### Maximum atomic spin moment and maximum gap near the Fermi level of point defects in crystals that contain fluorine

This table brings together 8 point defects in crystals that contain fluorine and their maximum atomic spin moment and maximum gap near the Fermi level. The numbers come from r2SCAN calculations run in the unnamed plane-wave code. The structures used here come from an earlier relaxation with PBEsol.

```
crystal,crystal structure,defect,max. spin moment of an atom (μB),max. gap near the Fermi level (eV)
CoF2,P4_2/mnm,"Fe-doped, −1.6% biaxial strain in the (001) plane, cell of 24 atoms",3.4,1.41
MgF2,P4_2/mnm,"Mg vacancy, cell of 23 atoms",0.4,7.92
CuSnF6,P-1,"In-doped, cell of 32 atoms",1.0,1.85
MnNiF4,Cmmm,"Bi-doped, cell of 24 atoms",4.2,1.61
RbBF4,Cmcm,"Zn-doped, cell of 36 atoms",0.3,6.39
K2NaAlF6,Fm-3m,"Hg-doped, cell of 40 atoms",0.3,4.84
Li4Co3OF8,Cm,"Co vacancy (site 1 of 3), cell of 47 atoms",2.6,0.54
CdPtF6,R-3,"Cd vacancy, cell of 31 atoms",0.2,2.18
```

As a rule of thumb, the maximum atomic spin moment tends to be smaller where the maximum gap near the Fermi level is larger. There are exceptions. The Mg vacancy in MgF2 goes against this: its maximum gap near the Fermi level is larger than that of the Cd vacancy in CdPtF6 (7.92 eV against 2.18 eV), yet its maximum atomic spin moment is larger (0.4 μB against 0.2 μB). Bi-doped MnNiF4 and the Co vacancy in Li4Co3OF8 also go against the trend: Bi-doped MnNiF4 has the larger maximum gap near the Fermi level (1.61 eV against 0.54 eV), yet its maximum atomic spin moment of 4.2 μB is larger than the 2.6 μB of the Co vacancy in Li4Co3OF8. The maximum gap near the Fermi level ranges from 0.54 eV for the Co vacancy in Li4Co3OF8 up to 7.92 eV for the Mg vacancy in MgF2.